Shear modulus and Debye temperature: crystals of space group Pm-3m

We calculated the shear modulus and Debye temperature of 15 crystals of space group Pm-3m with LDA, using SIESTA 5.4.2. The table collects the results.

```
crystal   shear modulus (GPa)  elastic Debye temperature (K)
SrPb3S4                  34.9                          254.7
Pb4TeSe3                 30.6                          204.5
Sc3AlN                   96.1                          670.8
Cd4SO3                   53.5                          361.8
HfTi3N4                 199.4                          768.5
Na4H3I                   13.7                          299.5
CaSn3Te4                 28.1                          226.6
As                       41.3                          315.3
Cd4S3O                   40.8                          317.8
Mg8Si3Ge                 48.9                          546.0
ZrHf3N4                 179.7                          557.1
Mg3CuO4                 123.7                          819.9
Sc3InN4                 149.4                          757.5
Zr3HfN4                 169.4                          630.1
Zn3CdO4                  76.0                          488.1
```

The Debye temperature ranges from 204.5 K for Pb4TeSe3 up to 819.9 K for Mg3CuO4. Crystals with a higher shear modulus mostly have a higher Debye temperature too. Mg3CuO4 and ZrHf3N4 are one counterexample. The shear modulus of ZrHf3N4 (179.7 GPa) is higher than that of Mg3CuO4 (123.7 GPa), but the Debye temperature of ZrHf3N4 (557.1 K) is lower than that of Mg3CuO4 (819.9 K). Mean Debye temperature: 676.8 K for the 5 crystals that contain nitrogen, 383.4 K for all others.